Formation energy and c-axis thermal expansion coefficient at 300 K in a set of crystals of space group P6/mmm

Calculations with PBEsol, run in Quantum ESPRESSO, provide the formation energy and c-axis thermal expansion coefficient at 300 K of the 6 crystals of space group P6/mmm listed below.

| crystal | formation energy (eV/atom) | c-axis thermal expansion coefficient at 300 K (×10⁻⁶/K) |
|---|---|---|
| AlB2 | −0.07 | 16 |
| CaZn5 | −0.23 | 14 |
| SrZn5 | −0.20 | 14 |
| YB2 | −0.63 | 7 |
| TiB2 | −1.13 | 7 |
| ZrB2 | −1.08 | 6 |

Of all the entries, AlB2 shows the highest formation energy (−0.07 eV/atom) and TiB2 the lowest (−1.13 eV/atom). As a rule, those crystals whose formation energy is higher also have a c-axis thermal expansion coefficient at 300 K that is larger. Not every crystal fits. ZrB2 has a higher formation energy than TiB2 (−1.08 eV/atom against −1.13 eV/atom), but a smaller c-axis thermal expansion coefficient at 300 K (6 ×10⁻⁶/K against 7 ×10⁻⁶/K).